The following table holds the mean nearest-neighbour distance and maximum zone-centre phonon frequency without LO shift of 10 crystals that contain vanadium. All values come from calculations with SevenNet-0 in SevenNet 0.13.0.

```
crystal               mean nearest-neighbour distance (Å)  max. phonon at Γ, no LO shift (cm⁻¹)
Ba3VGa3Si2O14 (P321)                                1.870                                   948
TiNbV2O8 (Cmm2)                                     1.946                                   733
HfVO4 (I4_1md)                                      1.964                                   736
Li2VAlO4 (P2/m)                                     2.011                                   556
Ca2VNiO6 (P4/mmm)                                   2.017                                   631
ZrHfVO6 (P3m1)                                      2.114                                   595
VWC2 (P-6m2)                                        2.147                                   713
Zr3VC4 (Pm-3m)                                      2.311                                   619
Li2VNiS4 (C2/m)                                     2.415                                   306
V5W3Ge (Fmm2)                                       2.545                                   226
```

In most cases a higher maximum zone-centre phonon frequency without LO shift comes with a smaller mean nearest-neighbour distance. VWC2 departs from this tendency. Its maximum zone-centre phonon frequency without LO shift is higher than that of Li2VAlO4 (713 cm⁻¹ against 556 cm⁻¹), but its mean nearest-neighbour distance is larger (2.147 Å against 2.011 Å).